## Table of substitution energy, change in volume per atom and maximum gap near the Fermi level for gallium-doped crystals

For 10 gallium-doped crystals, the table gives the substitution energy, change in volume per atom and maximum gap near the Fermi level as calculated with PBE in VASP.

```
crystal    crystal structure                      defect  substitution energy (eV)  change in volume (%)  max. gap near the Fermi level (eV)
LiH                rock salt  Ga-doped, cell of 54 atoms                     3.178                 4.622                               1.508
SiO2                  P3_121  Ga-doped, cell of 27 atoms                     5.608                 3.966                               5.108
Si3N4                  Fd-3m  Ga-doped, cell of 28 atoms                     3.147                 2.328                               3.386
ZrHfGe2O8                I-4  Ga-doped, cell of 24 atoms                     1.463                 0.924                               3.921
Si2GeN4                   Cc  Ga-doped, cell of 28 atoms                     0.688                 0.813                               3.292
Al2AsP                 P-4m2  Ga-doped, cell of 32 atoms                     0.371                 0.036                               1.270
TiSnO4                 I-4m2  Ga-doped, cell of 30 atoms                     1.173                -1.418                               2.252
Si2SnC3                 P3m1  Ga-doped, cell of 24 atoms                    -0.871                -2.724                               0.679
GeSnSe4                  I-4  Ga-doped, cell of 30 atoms                     0.322                -3.191                               1.337
InF3                    R-3c  Ga-doped, cell of 32 atoms                    -0.186                -3.648                               3.789
```

Ga-doped LiH tops the table in change in volume per atom with 4.622 %, while Ga-doped InF3 is at the bottom with -3.648 %. Change in volume per atom and substitution energy mostly rise together: a larger change in volume per atom usually means a higher substitution energy. One exception is Ga-doped LiH compared with Ga-doped SiO2: a larger change in volume per atom (4.622 % against 3.966 %), but a lower substitution energy (3.178 eV against 5.608 eV). Averaged over the 3 crystals that contain tin, the change in volume per atom is -2.444 %. For the others it is 1.292 %. Each defect is neutral, and its energy counts atoms as exchanged with the pure elements.